Crystals that contain oxygen: mean nearest-neighbour distance and density

The table lists the mean nearest-neighbour distance and density of 7 crystals that contain oxygen, calculated with MACE-MPA-0+D3(BJ) in MACE 0.3.16. The mean atomic mass column follows directly from each formula and was not calculated.

<table>
<tr><th>crystal</th><th>mean atomic mass (u)</th><th>mean nearest-neighbour distance (Å)</th><th>density (g/cm³)</th></tr>
<tr><td>Mg2Pt3O8 (R-3m)</td><td>58.6</td><td>2.04</td><td>8.3</td></tr>
<tr><td>CdSnO3 (Pnma)</td><td>55.8</td><td>2.11</td><td>7.5</td></tr>
<tr><td>MgHfO3 (Cmcm)</td><td>50.2</td><td>2.06</td><td>7.1</td></tr>
<tr><td>Mg3ZnO4 (Pm-3m)</td><td>25.3</td><td>2.12</td><td>4.4</td></tr>
<tr><td>LaAgO2 (P6_3/mmc)</td><td>69.7</td><td>2.16</td><td>5.9</td></tr>
<tr><td>Cs6Br4O (R-3c)</td><td>103.0</td><td>3.16</td><td>4.0</td></tr>
<tr><td>Sr2HfTiO6 (Pmm2)</td><td>49.8</td><td>2.10</td><td>6.3</td></tr>
</table>

Values of density range from 4.0 g/cm³ for Cs6Br4O to 8.3 g/cm³ for Mg2Pt3O8. As a tendency, a larger mean nearest-neighbour distance goes with a lower density. For CdSnO3 and MgHfO3 the order is different: CdSnO3 has the larger mean nearest-neighbour distance (2.11 Å versus 2.06 Å), while its density (7.5 g/cm³) is higher than that of MgHfO3 (7.1 g/cm³). With mean nearest-neighbour distance values of 2.11 Å and 2.12 Å, CdSnO3 and Mg3ZnO4 are nearly matched, while their density values of 7.5 g/cm³ and 4.4 g/cm³ are not.